This section reports the densities of states near the Fermi level of 9 crystals that contain nickel. The values were computed at the TPSS level using VASP. The geometries used here come from an earlier relaxation with PBEsol. The mean atomic mass is determined by the formula and does not depend on the calculations.

```
crystal       structure  DOS within 0.2 eV of the Fermi level (states/eV per atom)  mean atomic mass (u)
NiPtSi2          Pmn2_1                                                       0.27                 77.49
TaNi2PtSi4           Pm                                                       0.29                 75.72
Ni4BC              I422                                                       0.53                 42.93
TiNiSiGe             Pm                                                       0.59                 51.82
Ni2Ge          P6_3/mmc                                                       0.59                 63.34
Ni3Pb2Se2          R-3m                                                       0.61                106.92
NiCuO2            P-4m2                                                       0.61                 38.56
CaNi2       cubic Laves                                                       0.88                 52.49
Co2Ni2GePb         P3m1                                                       0.90                 85.85
```

- The density of states near the Fermi level ranges from 0.27 states/eV per atom for NiPtSi2 to 0.90 states/eV per atom for Co2Ni2GePb.
- Knowing the density of states near the Fermi level of a crystal in this table says little about its mean atomic mass.
- A mean density of states near the Fermi level of 0.38 states/eV per atom is found for the 3 crystals that contain silicon. The rest of the table gives a mean of 0.69 states/eV per atom.